Distance to the site's neighbours, change in volume per atom and gap between filled and empty levels of point defects in crystals that contain chlorine

The 11 point defects in crystals that contain chlorine in the table below were treated with r2SCAN+rVV10 in the unnamed code, and their calculated distance to the site's neighbours, change in volume per atom and gap between filled and empty levels are listed.

| crystal | crystal structure | defect | mean distance to neighbours (Å) | change in volume (%) | gap between filled and empty levels (eV) |
|---|---|---|---|---|---|
| NiIClO8 | R3 | N-doped, cell of 33 atoms | 1.493 | 0.33 | 1.198 |
| K2BrClO6 | R3m | Se-doped, cell of 40 atoms | 1.664 | 0.41 | 0.557 |
| CrCl3 | R-3 | Mn-doped, cell of 32 atoms | 2.379 | 0.43 | 0.000 |
| Sn2AsPCl2 | Pm | 12.5% S | 2.543 | 0.26 | 0.000 |
| Cs2SnCl6 | Fm-3m | Te-doped, cell of 36 atoms | 2.554 | 0.59 | 2.648 |
| CuHClF | R3m | Zn-doped, −1% biaxial strain in the (0001) plane, cell of 32 atoms | 2.614 | 0.05 | 0.000 |
| LiCl | Immm | Zn-doped, +1.5% biaxial strain in the (110) plane, cell of 54 atoms | 2.689 | 0.81 | 0.795 |
| Hg3Bi2S2Cl8 | C2/m | 25% Pb | 2.831 | -0.32 | 0.000 |
| SrCl2 | fluorite | Ca-doped, cell of 48 atoms | 2.932 | -0.75 | 5.766 |
| InCl | Cmcm | 25% Cd | 2.959 | -7.35 | 0.000 |
| La5Pb3Cl | P6_3/mcm | Si-doped, cell of 36 atoms | 3.583 | -1.16 | 0.000 |

Values of the change in volume per atom range from -7.35 % for InCl with 25% Cd to 0.81 % for Zn-doped LiCl. A larger distance to the site's neighbours is, on the whole, accompanied by a smaller change in volume per atom. This tendency is not without exceptions. Zn-doped LiCl has a larger distance to the site's neighbours than N-doped NiIClO8 (2.689 Å against 1.493 Å), yet its change in volume per atom is larger (0.81 % against 0.33 %). The same holds for Te-doped Cs2SnCl6 relative to Se-doped K2BrClO6. Although the distance to the site's neighbours of Te-doped Cs2SnCl6 (2.554 Å) is larger than that of Se-doped K2BrClO6 (1.664 Å), the change in volume per atom of Te-doped Cs2SnCl6 (0.59 %) is larger than that of Se-doped K2BrClO6 (0.41 %). Although their distances to the site's neighbours are nearly equal, at 2.932 Å for Ca-doped SrCl2 and 2.959 Å for InCl with 25% Cd, the two crystals differ markedly in change in volume per atom: -0.75 % against -7.35 %.